Table of mean nearest-neighbour distance, lattice parameter b and lattice parameter c: crystals of space group P2/m that contain boron

Using GPAW at the PBEsol level, I obtained the mean nearest-neighbour distance, lattice parameter b and lattice parameter c of 6 crystals of space group P2/m that contain boron, as listed below.

| crystal | mean nearest-neighbour distance (Å) | b (Å) | c (Å) |
|---|---|---|---|
| MnCrB8 | 1.780 | 2.87 | 5.3955 |
| CrFeB8 | 1.773 | 2.92 | 5.3511 |
| MnMoB8 | 1.819 | 2.94 | 5.5479 |
| MnWB8 | 1.825 | 2.95 | 5.5631 |
| MnFeB8 | 1.764 | 2.97 | 5.2965 |
| TiTa2VB4 | 2.209 | 3.17 | 5.4940 |

In this table MnWB8 has the largest lattice parameter c, 5.5631 Å, and MnFeB8 the smallest, 5.2965 Å. Crystals with a larger lattice parameter c mostly have a larger mean nearest-neighbour distance as well. Not every pair follows this. For MnMoB8 the lattice parameter c is 5.5479 Å and for TiTa2VB4 it is 5.4940 Å, so MnMoB8 has the larger lattice parameter c, yet the mean nearest-neighbour distance of MnMoB8, 1.819 Å, is smaller than that of TiTa2VB4, 2.209 Å. I find a steady rise in the lattice parameter c as one element is replaced by the next heavier one in its group: MnCrB8 5.3955 Å, MnMoB8 5.5479 Å, MnWB8 5.5631 Å.